Table contents: work function and mean nearest-neighbour distance of 13 films that contain aluminium, from PBEsol calculations performed with GPAW 26.7.0.

| crystal | crystal structure | film | work function (eV) | mean nearest-neighbour distance (Å) |
|---|---|---|---|---|
| MgSc2Al(110) | Heusler | 4.9 Å | 4.0 | 2.927 |
| Ba3Al2Si2(010) | Immm | 7.5 Å | 3.2 | 2.896 |
| AlGa(10-10) | – | 8 Å, Al at the surface | 4.2 | 2.761 |
| Zn2Al2In(010) | – | 14 Å, In at the surface | 4.0 | 2.755 |
| MgAlTlCu(001) | – | 7 Å, Tl at the surface | 4.2 | 2.638 |
| Ta5Al4Ge6(0001) | – | 11 Å, Al at the surface | 4.2 | 2.636 |
| AlGa3(0001) | – | 12 Å, Al at the surface | 4.4 | 2.623 |
| Al2Pt3Ge(110) | – | 13 Å, Ge at the surface | 4.6 | 2.602 |
| Al2Cu2Sn(0001) | – | 10 Å, Sn at the surface | 4.2 | 2.515 |
| Al3Cu4(100) | C2/m | 8.4 Å | 4.5 | 2.495 |
| Al2SbP(11-20) | R3m | 6.2 Å | 5.1 | 2.425 |
| Al2Co(11-20) | P-3m1 | 5.5 Å | 4.3 | 2.369 |
| AlB2(10-11) | P6/mmm | 10.2 Å | 4.4 | 1.897 |

Al2SbP(11-20) has the largest work function in the table (5.1 eV), and Ba3Al2Si2(010) has the smallest work function (3.2 eV). Crystals with a larger work function tend to have a smaller mean nearest-neighbour distance. For Al2Pt3Ge(110) and Al2Co(11-20) the trend does not hold: Al2Pt3Ge(110) has the larger work function (4.6 eV, 4.3 eV for Al2Co(11-20)), and its mean nearest-neighbour distance of 2.602 Å is larger than the 2.369 Å of Al2Co(11-20). A further deviation occurs for AlGa3(0001) and Al2Cu2Sn(0001). With work function values of 4.4 eV and 4.2 eV, AlGa3(0001) has the larger work function, yet its mean nearest-neighbour distance (2.623 Å) is larger than that of Al2Cu2Sn(0001) (2.515 Å).